**Table of minimum direct gaps for crystals of space group P3m1**

The table below lists the minimum direct gaps of 7 crystals of space group P3m1, calculated with PBE0 in VASP. Geometries were taken from a previous relaxation with r2SCAN. The mean atomic mass in the table is not a result of the calculations but follows directly from the formula.

```
crystal    mean atomic mass (u)  minimum direct gap (eV)
ZrSiC2                       36                     2.17
InB2PN2                      33                     1.96
GaB2SbP2                     46                     1.81
AlInSbAs                     85                     0.84
Cd2HgTe3                    135                     1.39
ZrSi2GeO8                    29                     6.59
Ti2Si3C5                     24                     2.65
```

Where a crystal has a higher mean atomic mass than another, its minimum direct gap is in most cases smaller. An exception is found for ZrSiC2 and InB2PN2: ZrSiC2 has the higher mean atomic mass of the two (36 u against 33 u), yet its minimum direct gap is larger (2.17 eV against 1.96 eV). Of all entries, ZrSi2GeO8 has the largest minimum direct gap, at 6.59 eV, while AlInSbAs has the smallest minimum direct gap, at 0.84 eV.